# A look at volume per atom, static permittivity and band gap across crystals of three elements

Below you'll find the volume per atom, static permittivity and band gap of 14 crystals of three elements. Everything was calculated in the unnamed code at the r2SCAN level. The mean atomic mass follows directly from the chemical formula, so no calculation was needed for it.

```
crystal,volume per atom (Å³),static relative permittivity,mean atomic mass (u),band gap (eV)
Zn6Se5S (P31m),22.20,9.15,68.3,2.02
Hf3SnO8 (I-42m),11.22,93.30,65.2,4.45
Rb2PtCl6 (Fm-3m),27.67,5.64,64.3,2.14
MgZnSe2 (R3m),24.46,8.13,61.9,2.24
LuBO3 (R-3c),11.26,11.75,46.8,5.75
Li2PbF6 (P321),11.81,7.67,37.2,4.14
MgZn2O3 (P3m1),11.81,7.78,33.8,1.70
Si2SnO6 (C2),14.02,5.50,30.1,4.09
Li9SbAs2 (Immm),15.37,23.25,27.8,1.37
Li2SnF6 (P321),11.28,6.73,27.4,6.44
LiGaO2 (R3m),10.75,9.39,27.2,1.44
Li2GeF6 (P321),10.26,6.30,22.3,7.55
ScBO3 (R-3c),10.02,13.11,20.8,4.81
LiAlO2 (R3m),10.01,7.47,16.5,2.80
```

Of all the crystals listed, Hf3SnO8 comes out with the highest static permittivity, 93.30, while Si2SnO6 has the lowest, 5.50. As far as this table goes, static permittivity and band gap look unrelated. In the series Li2GeF6 6.30, Li2SnF6 6.73, Li2PbF6 7.67, one element moves down its group, and static permittivity increases every time.